Values of band gaps obtained for crystals of space group Cm that contain oxygen

The following table contains the band gaps of 14 crystals of space group Cm that contain oxygen. These values were obtained by calculation with HSEsol, run in VASP 6.6.1. Before these calculations, the structures had been relaxed using PBEsol. Unlike the other columns, the mean atomic mass was taken from the formula rather than calculated.

| crystal | band gap (eV) | mean atomic mass (u) |
|---|---|---|
| Sc2HfSiO7 | 6.437 | 37 |
| Li7AgO4 | 3.601 | 18 |
| Sc2TiSiO7 | 5.845 | 25 |
| Lu2HfSiO7 | 6.019 | 61 |
| NbVO5 | 3.031 | 32 |
| Y2HfSiO7 | 6.227 | 45 |
| In2Cd3SnO8 | 1.383 | 58 |
| Sc2SiGeO7 | 6.481 | 28 |
| La2SiGeO7 | 5.934 | 45 |
| Sb6C5O5 | 0.572 | 54 |
| Y2SiGeO7 | 6.196 | 36 |
| Sc2AlGaO6 | 5.646 | 28 |
| Sc2GaBiO6 | 3.095 | 46 |
| Sc2SiSnO7 | 5.674 | 32 |

The band gap and the mean atomic mass did not appear to be related in any clear way for these crystals. The 8 crystals that contain silicon had a mean band gap of 6.102 eV, compared with 2.888 eV for the others. The series Sc2SiGeO7 6.481 eV, Y2SiGeO7 6.196 eV, La2SiGeO7 5.934 eV differed only in one element, taken from successive rows of the same group, and showed a drop in band gap at each step. The crystals Sc2TiSiO7 and La2SiGeO7 had nearly the same band gap (5.845 eV and 5.934 eV) but clearly different values of mean atomic mass (25 u and 45 u).